### Exercise: comparing longitudinal speed of sound, shear modulus and volume per atom across crystals that contain thorium

The values in the table are not measured but calculated: longitudinal speed of sound, shear modulus and volume per atom for 7 crystals that contain thorium, obtained with r2SCAN in VASP.

| crystal | longitudinal speed of sound (km/s) | shear modulus (GPa) | volume per atom (Å³) |
|---|---|---|---|
| ThY3 (Cu3Au type) | 3.3 | 22.4 | 32.77 |
| ThSc (P4/mmm) | 3.4 | 30.0 | 28.62 |
| Th2AsP (P4/mmm) | 3.9 | 37.5 | 23.45 |
| ThAg2 (P6/mmm) | 3.6 | 37.0 | 22.90 |
| ThIr2 (cubic Laves) | 4.2 | 80.4 | 18.91 |
| ThGeO4 (I4_1/amd) | 5.9 | 55.2 | 14.41 |
| Th2SiGeO8 (I-4m2) | 6.1 | 58.6 | 13.96 |

The shear modulus ranges from 22.4 GPa for ThY3 up to 80.4 GPa for ThIr2. As a rule, the shear modulus and the longitudinal speed of sound rise together here, although the rule need not hold for every pair. Check ThIr2 and ThGeO4 for yourself. ThIr2 has the higher shear modulus (80.4 GPa, against 55.2 GPa for ThGeO4), yet its longitudinal speed of sound (4.2 km/s) is lower than that of ThGeO4 (5.9 km/s).